Crystals that contain gallium compared by mean nearest-neighbour distance, density and band gap

Each row of the table is one of 9 crystals that contain gallium, and the columns give the mean nearest-neighbour distance, density and band gap. These values were obtained by calculation with LDA in SIESTA 5.4.2.

```
crystal     structure  mean nearest-neighbour distance (Å)  density (g/cm³)  band gap (eV)
GaCd4CuO6        P2/m                                2.171            8.170            0.0
GaAuAsP           R3m                                2.371            7.253            0.0
GaInN2             Pm                                1.992            6.722            0.5
Ga2Sb3AsN4       Imm2                                2.101            6.340            0.0
GaIn3SbAs3       Pmm2                                2.599            5.644            0.0
GaBN2            P3m1                                1.647            5.345            3.6
AlGa2BN4           Pm                                1.737            5.127            2.6
Mg2Al3GaO8       R-3m                                1.920            4.050            4.6
AlGaAsP           R3m                                2.379            3.949            1.2
```

The 3 crystals that contain aluminium have a mean band gap of 2.8 eV. For the others the mean is 0.7 eV. A crystal with a larger band gap will, more often than not, have a lower density. GaInN2 and GaIn3SbAs3 run against this tendency. GaInN2 has the larger band gap of the two (0.5 eV and 0.0 eV), while its density is higher (6.722 g/cm³ and 5.644 g/cm³).

Calculations with LDA usually underestimate band gaps compared with measurements. With LDA, calculated volumes are usually a little too small, and the densities are therefore slightly too high.